Calculated formation energy, volume per atom and density are tabulated for 12 crystals of space group P2/m. Calculations were done with PBE+D3(BJ) in the unnamed plane-wave code. The mean atomic mass is given by the chemical formula alone and was not calculated.

```
crystal     formation energy (eV/atom)  volume per atom (Å³)  mean atomic mass (u)  density (g/cm³)
GaBiTe4                         -0.018                29.681                   132              7.4
ScTaBi2Cl2                      -0.609                24.121                   119              8.2
Bi4Se3S3                        -0.435                26.925                   117              7.2
HfPtSe4                         -0.758                22.450                   115              8.5
VSnTe4                          -0.189                27.549                   113              6.8
TaSnSe4                         -0.543                24.205                   103              7.0
TiPtSe4                         -0.658                20.755                    93              7.5
Sb4Se3S3                        -0.295                25.687                    82              5.3
In4Se3S3                        -0.558                24.131                    79              5.5
SnSeS                           -0.452                24.105                    77              5.3
CuSbCl4                         -0.698                24.699                    55              3.7
TiSnS4                          -0.907                20.483                    49              4.0
```

At 29.681 Å³, the volume per atom of GaBiTe4 is the largest in the table. The smallest is that of TiSnS4, at 20.483 Å³. Where the formation energy is higher, the volume per atom is usually larger as well. Against this trend, the volume per atom of SnSeS (24.105 Å³) is smaller than that of CuSbCl4 (24.699 Å³), even though the formation energy of SnSeS (-0.452 eV/atom) is higher than that of CuSbCl4 (-0.698 eV/atom). Averaged over the 3 crystals that contain bismuth, the volume per atom is 26.909 Å³. Over the remaining crystals it is 23.785 Å³.